# Crystals of the Cu3Au type and their lattice parameter a, elastic constant C44 and bulk modulus

Each row of the table is one of 15 crystals of the Cu3Au type. The columns give the lattice parameter a, elastic constant C44 and bulk modulus. These are results of PET-OMat-S calculations in UPET.

| crystal | a (Å) | C44 (GPa) | bulk modulus (GPa) |
|---|---|---|---|
| TaRu3 | 3.90 | 154 | 257 |
| Ni3Ru | 3.60 | 124 | 206 |
| FePt3 | 3.91 | 106 | 205 |
| Cu3Pt | 3.72 | 93 | 174 |
| Ni3Sn | 3.72 | 92 | 163 |
| Cd3Mo | 4.24 | 80 | 115 |
| ZrAl3 | 4.11 | 74 | 105 |
| TiAl3 | 3.98 | 73 | 101 |
| Fe3Pt | 3.74 | 69 | 133 |
| Mg3Ni | 4.13 | 55 | 61 |
| Zr3Hf | 4.52 | 44 | 86 |
| ScSi3 | 3.96 | 39 | 73 |
| CoAg3 | 4.03 | 39 | 95 |
| FeAg3 | 4.06 | 34 | 98 |
| CoAu3 | 4.04 | 31 | 133 |

No crystal in the table has an elastic constant C44 above that of TaRu3, which is 154 GPa. No crystal has one below that of CoAu3, which is 31 GPa. The elastic constant C44 and the bulk modulus tend to rise together. There may be exceptions. Compare Mg3Ni with CoAu3. Mg3Ni has an elastic constant C44 of 55 GPa, CoAu3 one of 31 GPa. Still, Mg3Ni has a lower bulk modulus, with 61 GPa against 133 GPa.